Calculations with r2SCAN+rVV10 in VASP 6.6.1 supply the distance to the site's neighbours and change in volume per atom of 16 point defects in crystals that contain niobium, and the table collects the results.

| crystal | crystal structure | defect | mean distance to neighbours (Å) | change in volume (%) |
|---|---|---|---|---|
| HfNbS4 | P-3m1 | 25% Bi | 3.0300 | 9.2 |
| TaNbN2 | Pmm2 | Se-doped, cell of 24 atoms | 2.4032 | 5.2 |
| NbMoSe3S | P3m1 | In-doped, cell of 36 atoms | 2.7535 | 2.3 |
| NbMo3Se8 | Pmm2 | Te-doped, cell of 24 atoms | 2.7110 | 1.6 |
| NbReSi | P-62m | 16.7% Hf | 2.8210 | 0.8 |
| Nb2WMoSe8 | Pmm2 | Br-doped, cell of 24 atoms | 2.6907 | 0.3 |
| Nb6As5P | C2 | Ge-doped, cell of 36 atoms | 2.6440 | 0.0 |
| Hf2Nb2Mo2C5 | Cm | 25% W | 2.1696 | -0.2 |
| TaNbAsP | Pmm2 | 25% Ti | 2.5459 | -0.2 |
| TiTaNb2C2 | P3m1 | 16.7% W | 2.1125 | -0.3 |
| TaNb3As2P2 | Pmm2 | 25% Si | 2.5822 | -0.4 |
| Ta3Nb2C5 | C2/m | 16.7% W | 2.2181 | -0.7 |
| NbWS4 | P-6m2 | 25% P | 2.2955 | -0.9 |
| NbSbS4 | P-6m2 | 25% W | 2.4457 | -1.2 |
| NbS2 | P6_3/mmc | 25% P | 2.3593 | -1.4 |
| NbWSe4 | P-6m2 | 25% P | 2.4021 | -2.6 |

Crystals with a larger distance to the site's neighbours tend to have a larger change in volume per atom as well, although this is a tendency rather than a strict rule. NbSbS4 with 25% W and Hf2Nb2Mo2C5 with 25% W run against this tendency. NbSbS4 with 25% W has the larger distance to the site's neighbours (2.4457 Å against 2.1696 Å), while its change in volume per atom of -1.2 % is smaller than the -0.2 % of Hf2Nb2Mo2C5 with 25% W. Another case runs against the tendency too. The distance to the site's neighbours of NbWSe4 with 25% P is larger than that of TiTaNb2C2 with 16.7% W, 2.4021 Å as against 2.1125 Å, but NbWSe4 with 25% P shows a smaller change in volume per atom, -2.6 % as opposed to -0.3 %. Although Se-doped TaNbN2 and NbWSe4 with 25% P hardly differ in distance to the site's neighbours (2.4032 Å and 2.4021 Å), they are clearly apart in change in volume per atom, the values being 5.2 % for Se-doped TaNbN2 and -2.6 % for NbWSe4 with 25% P.